# Table of defect formation energy, outward shift of the neighbours and maximum shift of a host atom for point defects in crystals that contain germanium

With VASP 6.6.1, the defect formation energy, outward shift of the neighbours and maximum shift of a host atom were computed at the PBEsol level for 8 point defects in crystals that contain germanium, which are collected in the following table.

| crystal | crystal structure | defect | defect formation energy (eV) | mean outward shift of neighbours (Å) | max. shift of a host atom (Å) |
|---|---|---|---|---|---|
| SiGeSnN4 | Pm | Ge vacancy (site 1 of 2), cell of 27 atoms | 9.120 | 0.16 | 0.4 |
| Si3Ge3N8 | R3 | N vacancy (next to 2 Ge and 1 Si), cell of 27 atoms | 3.413 | -0.10 | 0.3 |
| Ge3Sn2Te2Se3 | Cm | Te-on-Sn antisite (6-fold site), cell of 30 atoms | 1.618 | 0.08 | 0.3 |
| SiGe4SnN8 | C2/m | N vacancy (next to 3 Ge and 1 Si), cell of 27 atoms | 2.744 | 0.04 | 0.2 |
| Si6GeC5 | R3 | C vacancy (site 3 of 3), cell of 23 atoms | 3.098 | -0.10 | 0.2 |
| SiGeSn2 | R3m | Sn-on-Ge antisite, cell of 28 atoms | 0.154 | 0.13 | 0.1 |
| NaLiAu2Ge2 | Imm2 | Na vacancy, cell of 23 atoms | 1.683 | -0.04 | 0.1 |
| SiGe5 | Cm | Si-on-Ge antisite (site 3 of 5), +1.5% biaxial strain in the (11-20) plane, cell of 24 atoms | -0.106 | -0.04 | 0.0 |

A tendency is seen for the defect formation energy to be higher where the maximum shift of a host atom is larger. One deviation is found for the Te-on-Sn antisite in Ge3Sn2Te2Se3 and the N vacancy in SiGe4SnN8. The maximum shift of a host atom is 0.3 Å for the Te-on-Sn antisite in Ge3Sn2Te2Se3 and 0.2 Å for the N vacancy in SiGe4SnN8, while the defect formation energy is 1.618 eV and 2.744 eV, so the defect formation energy of the Te-on-Sn antisite in Ge3Sn2Te2Se3 is lower despite its larger maximum shift of a host atom. When the table is divided into the 3 crystals that contain nitrogen and the rest, mean values of the defect formation energy of 5.092 eV and 1.289 eV are found. The defect formation energy ranges from -0.106 eV for the Si-on-Ge antisite in SiGe5 to 9.120 eV for the Ge vacancy in SiGeSnN4. Defects are modelled as neutral. The atoms added or removed are exchanged with the pure elements in the energies given.